A computational survey of effective hole mass and minimum direct gap in crystals that contain phosphorus

The table lists the effective hole mass and minimum direct gap of 7 crystals that contain phosphorus, calculated at the TASK level with GPAW 26.7.0. Prior to these calculations, all structures had been relaxed using PBE.

```
crystal,structure,hole mass (mₑ),minimum direct gap (eV)
GaAlP2,P-4m2,0.313,2.614
Ga4As3P,P3m1,0.194,1.505
GaP,wurtzite,0.299,2.229
Ga2InP3,R3,0.289,1.823
ZrCoP,half-Heusler,1.126,2.420
Ga4InP5,Imm2,0.243,2.452
Ga4As3P,I-42m,0.164,1.633
```

The effective hole mass ranges from 0.164 mₑ for Ga4As3P (I-42m) to 1.126 mₑ for ZrCoP. A larger minimum direct gap is, for the most part, accompanied by a larger effective hole mass. A counterexample is given by Ga4InP5 and GaP. With a minimum direct gap of 2.452 eV, Ga4InP5 exceeds GaP (2.229 eV) in this respect, but its effective hole mass, 0.243 mₑ, is smaller than the 0.299 mₑ found for GaP.